The table below lists the minimum direct gap and electron affinity of 7 films with (11-20) faces, all calculated with revPBE in PySCF. The crystal structures were relaxed beforehand with a different method, PBE.

| crystal | crystal structure | film | minimum direct gap (eV) | electron affinity (eV) |
|---|---|---|---|---|
| Al2GaSb2As(11-20) | P3m1 | 6.4 Å | 0.340 | 4.6 |
| B2SbP(11-20) | P3m1 | 8.7 Å | 0.727 | 4.3 |
| B2PN(11-20) | R3m | 8.7 Å | 1.082 | 4.5 |
| AlInAsP(11-20) | P3m1 | 10.3 Å | 1.434 | 3.8 |
| Cd3SeS2(11-20) | P3m1 | 8.5 Å | 1.691 | 4.1 |
| GaInAsN(11-20) | P3m1 | 3.8 Å | 1.810 | 3.5 |
| HgZnTe2(11-20) | R3m | 4.5 Å | 2.012 | 3.3 |

The largest minimum direct gap here belongs to HgZnTe2(11-20), at 2.012 eV. The smallest minimum direct gap belongs to Al2GaSb2As(11-20), at 0.340 eV. As a rule, a larger minimum direct gap goes along with a smaller electron affinity in this table, though it doesn't hold for every pair. B2PN(11-20) doesn't fit that tendency. Its minimum direct gap is larger than that of B2SbP(11-20) (1.082 eV against 0.727 eV), yet its electron affinity is larger (4.5 eV against 4.3 eV).